Below are the density, longitudinal speed of sound, linear thermal expansion coefficient at 300 K and maximum zone-centre phonon frequency without LO shift of 12 crystals of two elements. The values are results of PBEsol calculations carried out with VASP.

| crystal | density (g/cm³) | longitudinal speed of sound (km/s) | linear thermal expansion at 300 K (×10⁻⁶/K) | max. phonon at Γ, no LO shift (cm⁻¹) |
|---|---|---|---|---|
| AlN (zinc blende) | 3.245 | 10.6 | 3.07 | 651.54 |
| CrB (I4_1/amd) | 6.417 | 10.0 | 5.46 | 839.67 |
| WAs2 (C2/m) | 11.037 | 5.1 | 7.64 | 297.95 |
| ZnPt (P4/mmm) | 15.468 | 4.4 | 10.92 | 205.86 |
| ScPd (CsCl type) | 7.210 | 5.0 | 13.20 | 167.85 |
| Sr2Si (Pnma) | 3.508 | 4.0 | 16.49 | 230.63 |
| InPd3 (Cu3Au type) | 11.516 | 4.6 | 12.03 | 204.55 |
| CaS (rock salt) | 2.672 | 6.6 | 13.41 | 230.49 |
| LuTl3 (Cu3Au type) | 13.069 | 2.5 | 21.60 | 105.42 |
| TiN (zinc blende) | 4.354 | 8.7 | 3.31 | 567.65 |
| BeAu (CsCl type) | 13.628 | 4.2 | 16.31 | 282.58 |
| LiPd (CsCl type) | 7.414 | 4.2 | 18.58 | 397.46 |

The largest linear thermal expansion coefficient at 300 K in the table is that of LuTl3, 21.60 ×10⁻⁶/K, and the smallest is that of AlN, 3.07 ×10⁻⁶/K. For most crystals in the table, a larger linear thermal expansion coefficient at 300 K corresponds to a lower longitudinal speed of sound. This does not hold for CaS and ZnPt: CaS has the larger linear thermal expansion coefficient at 300 K of the two, 13.41 ×10⁻⁶/K compared with 10.92 ×10⁻⁶/K, while its longitudinal speed of sound of 6.6 km/s is higher than the 4.4 km/s of ZnPt.